**Calculated elastic constant C12 and mean nearest-neighbour distance of crystals that contain calcium**

For this exercise we computed the elastic constant C12 and mean nearest-neighbour distance of 13 crystals that contain calcium with SevenNet-0, using SevenNet, and collected the results in the following table.

| crystal | C12 (GPa) | mean nearest-neighbour distance (Å) |
|---|---|---|
| CaZrAl2O6 (P4/mmm) | 127 | 1.99 |
| CaV2PbO6 (P4/mmm) | 121 | 2.09 |
| Ca2TiSnO6 (P4/mmm) | 121 | 2.13 |
| Ca2MgSO6 (Fm-3m) | 115 | 1.93 |
| Ca2TiMnO6 (Fm-3m) | 92 | 2.07 |
| BaCaHf2O6 (P4/mmm) | 91 | 2.23 |
| CaTi2Sn2 (P4/nmm) | 65 | 2.93 |
| Ca2FeMoSi2 (P-4m2) | 60 | 2.62 |
| CaCuSi (P-62m) | 53 | 2.71 |
| Ca2ClF3 (R3m) | 35 | 2.38 |
| CaInAsO (P6_3mc) | 33 | 2.31 |
| Ca3GeN (Pm-3m) | 28 | 2.62 |
| SrCaBi (I4/mmm) | 17 | 3.28 |

There is a general tendency in the table for the elastic constant C12 to decrease as the mean nearest-neighbour distance increases. You can see an exception in CaTi2Sn2 and CaInAsO: CaTi2Sn2 has the larger mean nearest-neighbour distance of the two, 2.93 Å compared with 2.31 Å, and still its elastic constant C12 (65 GPa) is higher than that of CaInAsO (33 GPa). As for the elastic constant C12, the two ends of the range are marked by CaZrAl2O6 with 127 GPa and by SrCaBi with 17 GPa. The 7 crystals that contain oxygen have a mean elastic constant C12 of 100 GPa, while the others average 43 GPa.